Maximum zone-centre phonon frequency without LO shift and elastic constant C11 of crystals that contain bismuth, a worked exercise

Consider the following 18 crystals that contain bismuth. Their maximum zone-centre phonon frequency without LO shift and elastic constant C11 were calculated using UPET 0.3.1 at the PET-OMAD-S level, and the results are given in the table. We should add that the mean atomic mass comes from the formula of each crystal rather than from the calculations.

| crystal | structure | max. phonon at Γ, no LO shift (cm⁻¹) | C11 (GPa) | mean atomic mass (u) |
|---|---|---|---|---|
| LuBi | rock salt | 98.93 | 120 | 192.0 |
| TlBiSe2 | R-3m | 143.88 | 70 | 142.8 |
| AgPtBi2 | P-3m1 | 162.39 | 108 | 180.2 |
| GaInBi2 | P3m1 | 164.95 | 55 | 150.6 |
| Ga3In2AuBi6 | P3m1 | 171.69 | 54 | 157.5 |
| GaPt6Bi | P4/mmm | 182.55 | 238 | 181.1 |
| BaCaPd4Bi4 | I4/mmm | 183.30 | 75 | 143.9 |
| NiBiSe | P2_13 | 202.36 | 159 | 115.5 |
| ZrCu2Bi2 | P-3m1 | 203.52 | 113 | 127.3 |
| Y5Bi3 | P6_3/mcm | 203.71 | 113 | 133.9 |
| Ga5BiSb4 | I-4m2 | 215.13 | 83 | 104.5 |
| LuScBiSb | R3m | 215.73 | 79 | 137.7 |
| Ca2Bi | I4/mmm | 216.43 | 58 | 96.4 |
| NaMgBi | P4/nmm | 251.37 | 55 | 85.4 |
| Al2GaBiAs2 | P3m1 | 344.73 | 89 | 80.4 |
| Ag6BiPS6 | R3 | 425.94 | 57 | 77.1 |
| Ga2InBiN2 | P3m1 | 675.08 | 150 | 81.9 |
| B6Bi | R-3m | 966.93 | 331 | 39.1 |

As a general tendency, where the mean atomic mass is higher, the maximum zone-centre phonon frequency without LO shift is lower. Compare GaPt6Bi with TlBiSe2. The mean atomic mass of GaPt6Bi is higher (181.1 u against 142.8 u), while its maximum zone-centre phonon frequency without LO shift is higher (182.55 cm⁻¹ against 143.88 cm⁻¹). Comparing LuScBiSb with NiBiSe gives another exception. Although LuScBiSb has the higher mean atomic mass, at 137.7 u against 115.5 u, its maximum zone-centre phonon frequency without LO shift of 215.73 cm⁻¹ is higher than the 202.36 cm⁻¹ found for NiBiSe. The highest maximum zone-centre phonon frequency without LO shift in the table belongs to B6Bi, at 966.93 cm⁻¹, and the lowest to LuBi, at 98.93 cm⁻¹.